Films that contain arsenic: electron affinity, minimum direct gap and ionisation energy

The 6 films that contain arsenic in the table below were treated with WC in PySCF 2.15.1, and their calculated electron affinity, minimum direct gap and ionisation energy are listed. Prior to these calculations, all structures were relaxed with r2SCAN.

| crystal | crystal structure | film | electron affinity (eV) | minimum direct gap (eV) | ionisation energy (eV) |
|---|---|---|---|---|---|
| CdSnAs2(110) | I-42d | 8.7 Å | 4.16 | 0.809 | 4.841 |
| InAs(110) | zinc blende | 8.6 Å | 3.95 | 0.831 | 4.780 |
| Al2InAs3(11-20) | P3m1 | 6.2 Å | 4.71 | 0.546 | 5.166 |
| Al2SbAs(11-20) | R3m | 10.5 Å | 4.39 | 0.992 | 4.894 |
| AlTlAsP(11-20) | P3m1 | 6.2 Å | 4.67 | 0.866 | 5.166 |
| In3Sb2As(100) | I-4m2 | 4.5 Å | 3.88 | 0.858 | 4.736 |

We find no evident correlation between the minimum direct gap and the electron affinity across these crystals. At 0.992 eV, the minimum direct gap of Al2SbAs(11-20) is the largest in the set. The smallest value, 0.546 eV, belongs to Al2InAs3(11-20). Of the crystals in the table, 3 contain indium. Their mean minimum direct gap is 0.745 eV, whereas the remaining crystals average 0.889 eV.